### Table of maximum atomic spin moment and maximum gap near the Fermi level for point defects in crystals that contain nitrogen

For 12 point defects in crystals that contain nitrogen, the maximum atomic spin moment and maximum gap near the Fermi level were computed with r2SCAN, using VASP 6.6.1. The results are given in the table. All structures used here were first relaxed with PBEsol.

| crystal | crystal structure | defect | max. spin moment of an atom (μB) | max. gap near the Fermi level (eV) |
|---|---|---|---|---|
| Ge3Sn3N8 | Pm | Sn vacancy (site 1 of 3), cell of 27 atoms | 0.64 | 0.54 |
| B2PN | Cm | P vacancy (site 2 of 3), cell of 35 atoms | 0.33 | 0.60 |
| GaAlN2 | P3m1 | Al vacancy (site 2 of 2), cell of 31 atoms | 0.54 | 1.22 |
| Li3BN2 | I4_1/amd | B vacancy, cell of 23 atoms | 0.35 | 1.31 |
| Zr3Si3N8 | R3 | Zr vacancy, cell of 27 atoms | 0.52 | 1.43 |
| Hf3Si3N8 | R3 | In-doped, cell of 28 atoms | 0.44 | 1.67 |
| Zr3N4 | I-43d | Zr vacancy, cell of 27 atoms | 0.41 | 1.74 |
| Sc2AlGaN4 | I-4 | Ga vacancy, cell of 31 atoms | 0.18 | 2.26 |
| Al3BN4 | P-42m | Al vacancy (site 2 of 2), +2.4% biaxial strain in the (001) plane, cell of 31 atoms | 0.47 | 2.34 |
| SiGe5N8 | F-43m | Ga-doped, cell of 28 atoms | 0.10 | 2.44 |
| Li4NF | I4_1/a | F interstitial, cell of 25 atoms | 0.25 | 2.53 |
| MgSiN2 | Pna2_1 | Ga-doped, cell of 32 atoms | 0.12 | 4.38 |

The maximum gap near the Fermi level and the maximum atomic spin moment tend to move in opposite directions here: a larger maximum gap near the Fermi level usually comes with a smaller maximum atomic spin moment. Compare the Al vacancy in Al3BN4 with the P vacancy in B2PN. Although the Al vacancy in Al3BN4 has the larger maximum gap near the Fermi level (2.34 eV versus 0.60 eV), its maximum atomic spin moment of 0.47 μB is larger than the 0.33 μB of the P vacancy in B2PN. Looking at the maximum atomic spin moment column, the largest value is 0.64 μB for the Sn vacancy in Ge3Sn3N8 and the smallest is 0.10 μB for Ga-doped SiGe5N8.